**Calculated volume per atom, density and density of states near the Fermi level of crystals that contain tin**

For 15 crystals that contain tin, the volume per atom, density and density of states near the Fermi level were calculated with r2SCAN using VASP. The results are given below.

| crystal | structure | volume per atom (Å³) | density (g/cm³) | DOS within 0.2 eV of the Fermi level (states/eV per atom) |
|---|---|---|---|---|
| Si5Ge4Sn | R3m | 22.430 | 4.069 | 0.07 |
| NiAg2Sn | Pm | 17.026 | 9.586 | 0.36 |
| Ge5Sn4Pb | R3m | 29.506 | 5.882 | 0.09 |
| Nb5Ge2SnC2 | R3m | 18.019 | 6.935 | 0.72 |
| IrSn2 | fluorite | 21.583 | 11.018 | 0.40 |
| IrSn4 | Ccce | 23.236 | 9.534 | 0.37 |
| CuSnO2 | P2_1/m | 13.076 | 6.802 | 0.44 |
| In2Ag2Au3Sn3 | Pm | 22.683 | 10.193 | 0.38 |
| Ni4CuAgSn2 | R-3m | 13.665 | 9.776 | 0.50 |
| Si3Ge3SnC | P3m1 | 19.896 | 4.516 | 0.04 |
| TiSnH6 | Fm-3m | 13.015 | 2.753 | 0.80 |
| InAuSn | Cm | 24.464 | 9.740 | 0.31 |
| Si3Sn2Pb3 | P3m1 | 28.716 | 6.818 | 0.43 |
| Nb2SnC | P6_3/mmc | 15.893 | 8.268 | 0.41 |
| Zn3SnO | Pm-3m | 15.676 | 7.009 | 0.35 |

The density and the volume per atom show no clear relation in this table. The relation used is: density in g/cm³ = 1.6605 × mean atomic mass in u / volume per atom in Å³. The highest density in the table belongs to IrSn2, at 11.018 g/cm³. The lowest density belongs to TiSnH6, at 2.753 g/cm³.